This table holds calculated values of the maximum atomic spin moment and maximum gap near the Fermi level for 10 point defects in crystals that contain oxygen. All calculations used TM and were run in VASP 6.6.1. The relaxation of the structures was carried out with r2SCAN, before the calculations reported here.

```
crystal    crystal structure                               defect  max. spin moment of an atom (μB)  max. gap near the Fermi level (eV)
CaCl2O4                    –  Ca vacancy, sheet, cell of 27 atoms                             0.079                                2.07
Y2O3                   P-3m1           Ba-doped, cell of 45 atoms                             0.112                                4.06
AlAgSiO4                 I-4            B-doped, cell of 35 atoms                             0.134                                2.10
SrSiO3                  C2/c           Ga-doped, cell of 30 atoms                             0.217                                4.20
Ti4Bi2O11               C2/m           Ge-doped, cell of 51 atoms                             0.333                                0.94
Mg2GeO4               spinel           Ag-doped, cell of 56 atoms                             0.415                                1.86
TiNiO3                   R-3                               25% Cu                             1.610                                1.12
SrTiO3                I4/mcm           Re-doped, cell of 40 atoms                             1.857                                1.15
PbTiO3                  P4mm           Re-doped, cell of 40 atoms                             2.055                                0.69
GeO2                P4_12_12           Fe-doped, cell of 24 atoms                             3.074                                1.07
```

In most cases, the crystal with the larger maximum atomic spin moment has the smaller maximum gap near the Fermi level. Against the tendency, the maximum gap near the Fermi level of Ga-doped SrSiO3 is larger than that of the Ca vacancy in CaCl2O4 (4.20 eV against 2.07 eV), even though Ga-doped SrSiO3 has the larger maximum atomic spin moment (0.217 μB against 0.079 μB).

A further exception is Re-doped SrTiO3 compared with Ge-doped Ti4Bi2O11. The maximum atomic spin moment of Re-doped SrTiO3 is larger (1.857 μB versus 0.333 μB), while its maximum gap near the Fermi level is larger (1.15 eV versus 0.94 eV). The 4 crystals that contain titanium have a mean maximum gap near the Fermi level of 0.97 eV, the others one of 2.56 eV. Of all entries, Ga-doped SrSiO3 has the largest maximum gap near the Fermi level (4.20 eV), while Re-doped PbTiO3 has the smallest (0.69 eV).